The following 9 films with (11-20) faces were calculated with PW91. The program was GPAW 26.7.0. The table shows their electron affinity, ionisation energy and minimum direct gap. Each structure had first been relaxed with a different method, PBEsol.

| crystal | crystal structure | film | electron affinity (eV) | ionisation energy (eV) | minimum direct gap (eV) |
|---|---|---|---|---|---|
| BeO(11-20) | wurtzite | 5.4 Å | 1.54 | 7.370 | 5.833 |
| BaCaF4(11-20) | R-3m | 4.1 Å | 1.20 | 6.916 | 5.739 |
| Li2HCl(11-20) | R-3m | 8.3 Å | 1.72 | 5.316 | 3.596 |
| LiTaO3(11-20) | R3c | 7.7 Å | 4.11 | 7.066 | 2.959 |
| AlGaO3(11-20) | R-3 | 4.9 Å | 4.81 | 6.873 | 2.063 |
| Ga2PN(11-20) | P3m1 | 7.0 Å | 4.22 | 5.372 | 1.151 |
| GaInBP3(11-20) | P3m1 | 7.5 Å | 4.12 | 5.078 | 1.089 |
| GaInSb2(11-20) | R3m | 8.9 Å | 3.96 | 4.612 | 0.887 |
| GeTe(11-20) | R3m | 10.4 Å | 4.22 | 4.731 | 0.616 |

The electron affinity reaches its maximum for AlGaO3(11-20) and its minimum for BaCaF4(11-20). The two values are 4.81 eV and 1.20 eV. Crystals with a larger minimum direct gap tend to have a smaller electron affinity. The rule is not strict. AlGaO3(11-20) is an exception. Its minimum direct gap is larger than that of GaInSb2(11-20) (2.063 eV against 0.887 eV). Yet its electron affinity, 4.81 eV, is larger than that of GaInSb2(11-20), 3.96 eV. The mean electron affinity is 4.28 eV among the 4 crystals that contain gallium. It is 2.56 eV among all other entries.